Table of band gap and mean nearest-neighbour distance for single layers that contain iodine

The following data cover 13 single layers that contain iodine. For each, the table gives the band gap and mean nearest-neighbour distance, calculated with PBE+D3(BJ) in the unnamed code.

| crystal | band gap (eV) | mean nearest-neighbour distance (Å) |
|---|---|---|
| MoPI | 0.00 | 2.55 |
| Hg3AsSe3SI | 1.80 | 2.52 |
| SrIF | 4.61 | 2.81 |
| CrI3 | 1.28 | 2.72 |
| PbI2 | 2.59 | 3.25 |
| Ni2CuI6 | 0.00 | 2.70 |
| Hg2AsI | 0.00 | 2.69 |
| LaBiI2O2 | 1.70 | 2.73 |
| KYI2F2 | 0.00 | 2.64 |
| As4P3I3 | 0.00 | 2.46 |
| AlPd5I2 | 0.00 | 2.70 |
| CaCdI4 | 2.46 | 3.04 |
| CaPb3I8 | 2.80 | 3.18 |

Broadly, the mean nearest-neighbour distance follows the band gap: a larger band gap mostly goes with a larger mean nearest-neighbour distance. One exception is Hg3AsSe3SI. Its band gap is larger than that of Ni2CuI6 (1.80 eV against 0.00 eV), yet its mean nearest-neighbour distance is smaller (2.52 Å against 2.70 Å).